The table holds 19 crystals that contain indium. It lists their minimum direct gaps. VASP was used to compute these with r2SCAN+D4. The structures used here come from a relaxation with PBE. The mean atomic mass does not come from the calculations. The formula fixes it.

| crystal | structure | minimum direct gap (eV) | mean atomic mass (u) |
|---|---|---|---|
| Lu2GaInO6 | P-6m2 | 2.92 | 63.0 |
| Al3InN4 | P-43m | 2.91 | 31.5 |
| AlInO3 | R3c | 2.89 | 38.0 |
| AlGaIn2O6 | P-6m2 | 2.53 | 42.2 |
| GaInBi2O6 | P-6m2 | 2.26 | 69.8 |
| GaInO3 | R32 | 2.25 | 46.5 |
| AlInHgSe2S2 | C2 | 1.66 | 80.6 |
| In2CdO4 | spinel | 1.50 | 58.0 |
| Al3InAs4 | R3m | 1.30 | 61.9 |
| GaInP2 | Cm | 1.15 | 61.6 |
| AlInHgTe2Se2 | C2 | 1.15 | 107.9 |
| GaInP2 | R3m | 1.02 | 61.6 |
| In4SeS5 | C2 | 0.66 | 69.9 |
| In4AsP3 | Amm2 | 0.56 | 78.4 |
| Li4GaIn3Se8 | R3m | 0.51 | 67.1 |
| GaInAsP | P3m1 | 0.50 | 72.6 |
| GaIn3As2P2 | P-4m2 | 0.41 | 78.2 |
| AlIn7As6P2 | Pm | 0.33 | 83.9 |
| AlIn3As4 | R3m | 0.30 | 83.9 |

- Of all crystals here, Lu2GaInO6 has the largest minimum direct gap. Its value is 2.92 eV. The smallest minimum direct gap is that of AlIn3As4, at 0.30 eV.
- Crystals with a larger minimum direct gap mostly have a lower mean atomic mass. This is a tendency, not a strict rule.
- AlInHgSe2S2 and Li4GaIn3Se8 go against this tendency. AlInHgSe2S2 has the larger minimum direct gap, 1.66 eV against 0.51 eV. Yet its mean atomic mass is higher, 80.6 u against 67.1 u.